This section collects the density and band gap of 10 crystals of three elements. Every value was obtained from HSEsol+SOC calculations carried out in the unnamed code.

| crystal | density (g/cm³) | band gap (eV) |
|---|---|---|
| VPdPt (Pmmm) | 14.209 | 0.0 |
| TaNbN2 (Pmma) | 12.173 | 0.0 |
| CuPd2Sn (Pmmm) | 10.948 | 0.0 |
| InAuS2 (I-42d) | 6.721 | 0.2 |
| ScHfAl (P4/nmm) | 6.407 | 0.0 |
| Ge5SnN8 (Pm) | 5.534 | 3.2 |
| BaAsF (Cmcm) | 5.480 | 0.0 |
| Sr4CaO5 (I4/m) | 4.888 | 4.7 |
| LiInS2 (I-42d) | 3.482 | 3.3 |
| NaInS2 (I-42d) | 3.232 | 3.0 |

In these crystals, a larger band gap generally goes along with a lower density. Comparing InAuS2 with BaAsF shows a departure from the tendency: InAuS2 has the larger band gap (0.2 eV versus 0.0 eV) but the higher density (6.721 g/cm³ versus 5.480 g/cm³).